### Computed volume per atom and Young's modulus for crystals that contain boron

The 9 crystals that contain boron in the table were treated with PET-OMat-S in UPET 0.3.1, and their volume per atom and Young's modulus are given as calculated. Unlike the other columns, the mean atomic mass comes from the formula, not from the calculations.

| crystal | volume per atom (Å³) | Young's modulus (GPa) | mean atomic mass (u) |
|---|---|---|---|
| B2PN (Cm) | 9.0 | 341.50 | 17 |
| MnMoB4 (Pmmm) | 8.3 | 339.26 | 32 |
| TaNb3B4 (Pm-3m) | 12.3 | 330.97 | 63 |
| B8SbAsP6 (Amm2) | 12.7 | 297.55 | 29 |
| FePt3B4 (Pm) | 10.2 | 146.47 | 86 |
| CoPtB2 (I-4m2) | 9.4 | 118.69 | 69 |
| AlBSbAs (Cm) | 21.3 | 109.45 | 59 |
| AlBBiAs (R3m) | 22.6 | 105.52 | 80 |
| BaMoB2O6 (R-3) | 13.2 | 79.04 | 35 |

Crystals with a higher Young's modulus tend to have a smaller volume per atom. The trend does not hold for TaNb3B4 relative to CoPtB2. The Young's modulus is higher for TaNb3B4 (330.97 GPa) than for CoPtB2 (118.69 GPa), while the volume per atom is larger for TaNb3B4 (12.3 Å³) than for CoPtB2 (9.4 Å³). The lowest Young's modulus, 79.04 GPa, belongs to BaMoB2O6, and the highest, 341.50 GPa, to B2PN.